Each of the 9 films that contain oxygen in the table was calculated with r2SCAN using the unnamed code, and the columns give their electron affinity, mean nearest-neighbour distance, ionisation energy and minimum direct gap.

| crystal | crystal structure | film | electron affinity (eV) | mean nearest-neighbour distance (Å) | ionisation energy (eV) | minimum direct gap (eV) |
|---|---|---|---|---|---|---|
| SrSnO3(001) | Pnma | 5.7 Å | 2.680 | 2.079 | 5.225 | 2.54 |
| Mg2ZnCdO4(11-20) | P3m1 | 6.7 Å | 3.747 | 1.937 | 5.784 | 2.04 |
| ThZrTiO6(010) | Cm | 5.8 Å | 2.598 | 1.951 | 6.281 | 3.70 |
| Si6SeO11(10-11) | – | 14 Å, Se at the surface | 4.607 | 1.662 | 6.320 | 1.72 |
| Li3AlGa2O6(010) | Cm | 4.6 Å | 3.559 | 1.763 | 6.444 | 2.96 |
| Si6SO11(10-11) | – | 14 Å, S at the surface | 5.077 | 1.632 | 6.696 | 1.63 |
| SiO2(10-11) | – | 14 Å, O at the surface | 4.252 | 1.586 | 7.080 | 2.83 |
| SnO2(101) | rutile | 5.3 Å | 6.140 | 1.996 | 7.583 | 1.44 |
| RbReO4(001) | I4_1/a | 13.0 Å | 3.103 | 1.926 | 7.824 | 4.72 |

The largest electron affinity in the table belongs to SnO2(101) (6.140 eV), the smallest to ThZrTiO6(010) (2.598 eV). If the crystals are compared in pairs, the one with the larger minimum direct gap mostly has the smaller electron affinity. An exception is found in Li3AlGa2O6(010) and SrSnO3(001), where the crystal with the larger minimum direct gap, Li3AlGa2O6(010) (2.96 eV against 2.54 eV), has the larger electron affinity, 3.559 eV against 2.680 eV.